### Films that contain arsenic: band gap, electron affinity and ionisation energy

Calculations with PBE0@PBE in GPAW 26.7.0 gave the band gap, electron affinity and ionisation energy listed here. The table holds 9 films that contain arsenic. The crystal structures were relaxed beforehand with r2SCAN.

```
crystal            crystal structure                     film  band gap (eV)  electron affinity (eV)  ionisation energy (eV)
Ga3As2P(100)                   I-4m2                    6.0 Å          1.634                   4.245                   5.879
GaB2As3(100)                    Imm2                    7.2 Å          1.877                   3.904                   5.780
AlGaInAs3(010)                  Imm2                   10.3 Å          2.060                   3.632                   5.691
Al2GaInSbAs3(010)                 Cm                    8.3 Å          2.314                   3.429                   5.743
AlAs(110)                          –  12 Å, As at the surface          2.332                   3.772                   6.104
In2AsP(11-20)                   P3m1                    6.3 Å          2.412                   3.648                   6.059
Al2GaAs3(11-20)                 P3m1                    8.0 Å          2.455                   3.551                   6.006
Al4As3P(010)                      Cm                    9.9 Å          3.016                   3.271                   6.287
Al2BAsP2(100)                   Imm2                    3.7 Å          3.397                   3.169                   6.566
```

- The highest ionisation energy in the table belongs to Al2BAsP2(100). The lowest belongs to AlGaInAs3(010).
- Compare ionisation energy and band gap. In most cases, the crystal with the higher ionisation energy also has the larger band gap.
- The tendency does not hold for Ga3As2P(100) and AlGaInAs3(010). The ionisation energy is 5.879 eV for Ga3As2P(100) and 5.691 eV for AlGaInAs3(010). The band gap is 1.634 eV for Ga3As2P(100) and 2.060 eV for AlGaInAs3(010), so smaller for Ga3As2P(100).
- 5 crystals here contain gallium. Their mean ionisation energy is 5.820 eV. For the others, it is 6.254 eV.